Each row of the table is one of 15 crystals of space group Pm, with its Poisson's ratio, minimum optical phonon frequency and shear modulus as obtained from MACE-MPA-0 calculations in MACE.

| crystal | Poisson's ratio | min. optical phonon at Γ (cm⁻¹) | shear modulus (GPa) |
|---|---|---|---|
| In6As4PN | 0.33 | 40 | 23 |
| Ga4Sb2AsP | 0.27 | 52 | 30 |
| NiAu2PdSi4 | 0.37 | 30 | 33 |
| Mg3CdO4 | 0.34 | 84 | 35 |
| Pt5RuSiGe2 | 0.40 | 32 | 35 |
| Sc2AlGaCd2O8 | 0.37 | 65 | 40 |
| V5Ni4Pt4Ge3 | 0.38 | 47 | 45 |
| Nb3V3S8 | 0.23 | 71 | 48 |
| Ti3Ta2WSi2 | 0.36 | 57 | 48 |
| Ni2PdRuGe4 | 0.33 | 87 | 48 |
| HfCoNi2Si4 | 0.33 | 65 | 55 |
| MnFe4Ni3Pt2 | 0.30 | 78 | 82 |
| Ti4Ni3IrSi4 | 0.28 | 104 | 85 |
| ZrNbSi2 | 0.26 | 84 | 98 |
| ZrTaSi2 | 0.25 | 69 | 101 |

Across most of the table, the crystals with a higher shear modulus are also the ones with a higher minimum optical phonon frequency. One exception is HfCoNi2Si4 compared with Mg3CdO4: its shear modulus is higher, 55 GPa against 35 GPa, but its minimum optical phonon frequency of 65 cm⁻¹ is lower than the 84 cm⁻¹ of Mg3CdO4. Of the crystals in the table, Ti4Ni3IrSi4 has the highest minimum optical phonon frequency, at 104 cm⁻¹, and NiAu2PdSi4 has the lowest, at 30 cm⁻¹. These results do not tell whether every crystal listed can actually be made. Some are known only from calculations.